**Calculated band gaps of crystals of space group P-3m1**

For 10 crystals of space group P-3m1, the band gaps have been calculated with HSE06@PBE, using GPAW. The results are collected in the table below. Prior to these calculations, the crystal structures had been relaxed with PBEsol. The mean atomic mass is included for reference. It is obtained from the formula and does not depend on the calculations.

| crystal | mean atomic mass (u) | band gap (eV) |
|---|---|---|
| Na4PdPtC4 | 44.15 | 1.30 |
| Mg3As2 | 44.55 | 1.54 |
| K4PdPtC4 | 50.59 | 2.09 |
| Rb4PdPtC4 | 69.14 | 2.27 |
| Cs4PdPtC4 | 88.12 | 2.38 |
| Ba3Ta2SnO9 | 69.11 | 2.62 |
| Ca2HN | 23.79 | 2.79 |
| BaSr2Hf3O9 | 66.14 | 5.50 |
| LaYO3 | 55.16 | 5.73 |
| Cs2NaCl3 | 65.86 | 6.05 |

A comparison of band gap and mean atomic mass across the table reveals no clear trend. Of the crystals in the table, Cs2NaCl3 has the largest band gap, at 6.05 eV, and Na4PdPtC4 the smallest, at 1.30 eV.